Crystals that contain tellurium: density and minimum direct gap

For 11 crystals that contain tellurium, the density and minimum direct gap were calculated with r2SCAN using GPAW 26.7.0. The results are collected in the following table.

```json
[
  {"crystal": "ZnHgTeS", "structure": "P3m1", "density (g/cm³)": 6.54, "minimum direct gap (eV)": 0.18},
  {"crystal": "Ag2HgSiTe4", "structure": "I-42m", "density (g/cm³)": 6.29, "minimum direct gap (eV)": 0.24},
  {"crystal": "Pb3Te2S", "structure": "I4/mmm", "density (g/cm³)": 7.83, "minimum direct gap (eV)": 0.52},
  {"crystal": "AlTlTe2", "structure": "I4/mcm", "density (g/cm³)": 6.34, "minimum direct gap (eV)": 0.92},
  {"crystal": "YAgTe2", "structure": "P-42_1m", "density (g/cm³)": 6.29, "minimum direct gap (eV)": 1.14},
  {"crystal": "Mg2ZnHgTe3S", "structure": "Pmm2", "density (g/cm³)": 5.08, "minimum direct gap (eV)": 1.14},
  {"crystal": "TiAlAgTe4", "structure": "I-4", "density (g/cm³)": 5.00, "minimum direct gap (eV)": 1.22},
  {"crystal": "Ga2Te5", "structure": "I4/m", "density (g/cm³)": 5.68, "minimum direct gap (eV)": 1.36},
  {"crystal": "ZnCdTe2", "structure": "I-42d", "density (g/cm³)": 5.72, "minimum direct gap (eV)": 1.45},
  {"crystal": "Mg2Zn2Te3Se", "structure": "Fmm2", "density (g/cm³)": 4.55, "minimum direct gap (eV)": 2.05},
  {"crystal": "SrLi3ScTe4", "structure": "P-43m", "density (g/cm³)": 3.57, "minimum direct gap (eV)": 2.40}
]
```

In most cases, a crystal with a larger minimum direct gap has a lower density. Comparing ZnCdTe2 with Mg2ZnHgTe3S gives a counterexample. The minimum direct gap is larger for ZnCdTe2 (1.45 eV against 1.14 eV), while the density is higher (5.72 g/cm³ against 5.08 g/cm³).